# Maximum shift of a host atom and outward shift of the neighbours for a set of point defects in crystals that contain cadmium

Using MACE 0.3.16 with MACE-MPA-0+D3(BJ), I obtained maximum shift of a host atom and outward shift of the neighbours for 12 point defects in crystals that contain cadmium. These are listed in the table.

```json
[
  {"crystal": "CdSe", "crystal structure": "wurtzite", "defect": "Se vacancy, cell of 35 atoms", "max. shift of a host atom (Å)": 0.719, "mean outward shift of neighbours (Å)": -0.62},
  {"crystal": "Zn2CdO3", "crystal structure": "P3m1", "defect": "O vacancy (site 1 of 6), cell of 35 atoms", "max. shift of a host atom (Å)": 0.332, "mean outward shift of neighbours (Å)": -0.27},
  {"crystal": "CdH2O2", "crystal structure": "P-3m1", "defect": "H vacancy, cell of 29 atoms", "max. shift of a host atom (Å)": 0.553, "mean outward shift of neighbours (Å)": -0.20},
  {"crystal": "CdCu2GeTe4", "crystal structure": "C2", "defect": "Ge-on-Te antisite (site 2 of 2), +0.75% biaxial strain in the (110) plane, cell of 32 atoms", "max. shift of a host atom (Å)": 0.309, "mean outward shift of neighbours (Å)": -0.15},
  {"crystal": "MgCdS2", "crystal structure": "I-42d", "defect": "Cd vacancy, cell of 31 atoms", "max. shift of a host atom (Å)": 0.169, "mean outward shift of neighbours (Å)": -0.13},
  {"crystal": "ZnCdTe2", "crystal structure": "P-4m2", "defect": "Cd-on-Te antisite, cell of 32 atoms", "max. shift of a host atom (Å)": 0.668, "mean outward shift of neighbours (Å)": -0.10},
  {"crystal": "Mg3Zn3Cd2Se8", "crystal structure": "Cmm2", "defect": "Mg-on-Cd antisite (site 1 of 2), cell of 32 atoms", "max. shift of a host atom (Å)": 0.088, "mean outward shift of neighbours (Å)": -0.08},
  {"crystal": "ZnCdP2S6", "crystal structure": "C2", "defect": "P-on-S antisite (site 2 of 3), cell of 30 atoms", "max. shift of a host atom (Å)": 0.147, "mean outward shift of neighbours (Å)": -0.06},
  {"crystal": "Mg4CdO5", "crystal structure": "R-3m", "defect": "O vacancy (site 3 of 3), cell of 39 atoms", "max. shift of a host atom (Å)": 0.147, "mean outward shift of neighbours (Å)": -0.03},
  {"crystal": "Zn3Cd2SeS4", "crystal structure": "R3m", "defect": "Zn vacancy (site 3 of 3), cell of 29 atoms", "max. shift of a host atom (Å)": 0.146, "mean outward shift of neighbours (Å)": -0.02},
  {"crystal": "Ga4CdAs4Se", "crystal structure": "R3m", "defect": "Ga-on-As antisite (site 3 of 4), cell of 30 atoms", "max. shift of a host atom (Å)": 0.025, "mean outward shift of neighbours (Å)": -0.02},
  {"crystal": "Cd2SnO4", "crystal structure": "spinel", "defect": "Sn vacancy, cell of 27 atoms", "max. shift of a host atom (Å)": 0.202, "mean outward shift of neighbours (Å)": 0.20}
]
```

The largest value of outward shift of the neighbours in this set, 0.20 Å, is that of the Sn vacancy in Cd2SnO4. The smallest, -0.62 Å, is that of the Se vacancy in CdSe. The outward shift of the neighbours and the maximum shift of a host atom tend to move in opposite directions: a larger outward shift of the neighbours usually comes with a smaller maximum shift of a host atom. An exception is the Sn vacancy in Cd2SnO4: its outward shift of the neighbours (0.20 Å) is larger than that of the Mg-on-Cd antisite in Mg3Zn3Cd2Se8 (-0.08 Å), yet its maximum shift of a host atom (0.202 Å) is larger than that of the Mg-on-Cd antisite in Mg3Zn3Cd2Se8 (0.088 Å).